### Table of formation energy, density and mean nearest-neighbour distance for crystals that contain silicon

For 13 crystals that contain silicon, the formation energy, density and mean nearest-neighbour distance were calculated with PET-MAD-S 1.6 using UPET, and the results are collected below.

| crystal | structure | formation energy (eV/atom) | density (g/cm³) | mean nearest-neighbour distance (Å) |
|---|---|---|---|---|
| ZrSi | Cmmm | -0.5584 | 5.376 | 2.74 |
| LaAlSi | I4_1md | -0.7307 | 4.649 | 2.73 |
| Si3Sn5 | Cm | 0.1651 | 4.803 | 2.64 |
| AlMo6Si | Pm-3 | -0.2929 | 8.779 | 2.52 |
| HfTi2WSi4 | Pm | -0.6144 | 7.902 | 2.48 |
| Zr2SiC | Pmm2 | -0.3242 | 5.459 | 2.47 |
| TiTa2VSi8 | Cm | -0.3751 | 6.760 | 2.47 |
| Si3Ge5Sn2 | R3m | 0.0685 | 4.691 | 2.46 |
| Si3Ge5 | R3m | 0.0068 | 4.263 | 2.40 |
| Si3Ge4C | P3m1 | 0.3179 | 4.271 | 2.24 |
| Hf2Si3Ge3C2 | R3m | 0.1912 | 6.377 | 2.17 |
| ZnHgSi2B4C2 | Pm | 0.3858 | 4.920 | 1.85 |
| Si3Pb3N8 | C2 | 0.0193 | 7.436 | 1.82 |

Across the table, a larger mean nearest-neighbour distance generally occurs with a lower formation energy. The trend does not hold for Si3Sn5 and Zr2SiC, among others: Si3Sn5 has the larger mean nearest-neighbour distance of the two (2.64 Å against 2.47 Å) but a higher formation energy (0.1651 eV/atom against -0.3242 eV/atom). For HfTi2WSi4 and Si3Ge5Sn2, the mean nearest-neighbour distance is almost the same, 2.48 Å and 2.46 Å, whereas the formation energy is clearly different, -0.6144 eV/atom and 0.0685 eV/atom. Values of mean nearest-neighbour distance range from 1.82 Å for Si3Pb3N8 to 2.74 Å for ZrSi.